## Values of transverse speed of sound and mean nearest-neighbour distance calculated for crystals of space group P4/mmm that contain antimony

For 11 crystals of space group P4/mmm that contain antimony, the transverse speed of sound and mean nearest-neighbour distance given below were calculated with PBEsol in VASP.

```
crystal	transverse speed of sound (km/s)	mean nearest-neighbour distance (Å)
La2SbP	2.509	3.11
BaSrSbCl	1.983	3.27
Sr2InSbO6	3.249	2.15
Sc2BiSb	2.232	2.94
BaSbPO2	3.023	2.38
Ba2InSbO6	3.372	2.18
SrCa2SbN	3.377	2.65
La2BiSb	2.007	3.25
ScPb2SbO6	3.177	2.16
Sc2SbAs	2.906	2.81
YMg2SbC	3.720	2.44
```

The transverse speed of sound ranges from 1.983 km/s for BaSrSbCl to 3.720 km/s for YMg2SbC. Ordered by mean nearest-neighbour distance, the crystals fall roughly into the reverse order of transverse speed of sound. Compared with ScPb2SbO6, SrCa2SbN has a larger mean nearest-neighbour distance (2.65 Å against 2.16 Å) but a higher transverse speed of sound (3.377 km/s against 3.177 km/s), contrary to the trend. A mean transverse speed of sound of 3.205 km/s is found for the 4 crystals that contain oxygen, compared with 2.676 km/s for all others.